For 14 crystals of space group P4/mmm that contain fluorine, the maximum zone-centre phonon frequency without LO shift, elastic constant C44 and transverse speed of sound were calculated with PET-MAD-S 1.6. The calculations were performed with UPET, and the results are collected in the table.

```
crystal    max. phonon at Γ, no LO shift (cm⁻¹)  C44 (GPa)  transverse speed of sound (km/s)
KWN2F                                       510      75.86                               4.0
ScH2F                                      1396      15.66                               3.9
GaH2F                                      1717      29.25                               3.8
RbNaMg2F6                                   552      40.01                               3.6
CsRbMg2F6                                   434      52.13                               3.2
RbMg2TlF6                                   435      49.19                               2.9
Ca3PbF8                                     424      30.93                               2.8
HfTeF2                                      395      22.34                               2.6
RbNaF2                                      296      12.15                               2.4
CsNaF2                                      273       8.49                               1.9
CsGeI2F                                     141      14.27                               1.7
CsRbF2                                      180       8.35                               1.7
NaAgF2                                      289      11.88                               1.7
K2PtF4                                      532      11.45                               1.7
```

- When the crystals are divided according to whether they contain caesium, the mean transverse speed of sound is 2.1 km/s for the 4 that do and 2.9 km/s for those that do not.
- In general, a higher transverse speed of sound is accompanied by a higher elastic constant C44.
- An exception to this trend is ScH2F: its transverse speed of sound is higher than that of RbMg2TlF6 (3.9 km/s vs 2.9 km/s), yet its elastic constant C44 is lower (15.66 GPa vs 49.19 GPa).